### Crystals of four elements and their density of states near the Fermi level and mean nearest-neighbour distance

This table presents the density of states near the Fermi level and mean nearest-neighbour distance of 12 crystals of four elements. The values were computed with MS2 using GPAW. The mean atomic mass is not a result of the calculations but follows directly from the chemical formula.

```
crystal,structure,DOS within 0.2 eV of the Fermi level (states/eV per atom),mean nearest-neighbour distance (Å),mean atomic mass (u)
Si3Ge2SnC2,Cm,0.225,2.0728,47
MnRh3B2C2,P-6m2,0.278,1.9863,51
BaFe2PbO6,P4/mmm,0.204,2.0970,55
TiNb2PdSi4,Pm,0.402,2.5286,57
ZrNb2PdSi4,Pm,0.516,2.4884,62
Ga3InAs2N2,Pm,0.111,2.1217,63
MnCu2PbS4,I-42m,0.425,2.3588,65
TaNb2PdSi4,Pm,0.416,2.5488,73
Zr3Al3Cu2Pt,P-62m,0.487,2.6065,75
Ni2Cu3AgSn2,R3m,0.380,2.5637,82
Zr3Ru2WSi3,Amm2,0.355,2.5751,83
Ta4NbVC4,C2/m,0.345,2.1511,92
```

As a rule, those crystals whose mean nearest-neighbour distance is larger also have a density of states near the Fermi level that is higher. An exception is Zr3Ru2WSi3 compared with ZrNb2PdSi4. Its mean nearest-neighbour distance is larger: 2.5751 Å versus 2.4884 Å. Its density of states near the Fermi level is lower: 0.355 states/eV per atom versus 0.516 states/eV per atom. Similarly, whereas Ga3InAs2N2 has a larger mean nearest-neighbour distance than MnRh3B2C2 (2.1217 Å and 1.9863 Å respectively), the density of states near the Fermi level of Ga3InAs2N2 is lower than that of MnRh3B2C2, with values of 0.111 states/eV per atom and 0.278 states/eV per atom. Of all the entries, ZrNb2PdSi4 shows the highest density of states near the Fermi level (0.516 states/eV per atom) and Ga3InAs2N2 the lowest (0.111 states/eV per atom). A mean density of states near the Fermi level of 0.453 states/eV per atom is found for the 3 entries that contain zirconium, against 0.310 states/eV per atom for the rest of the table.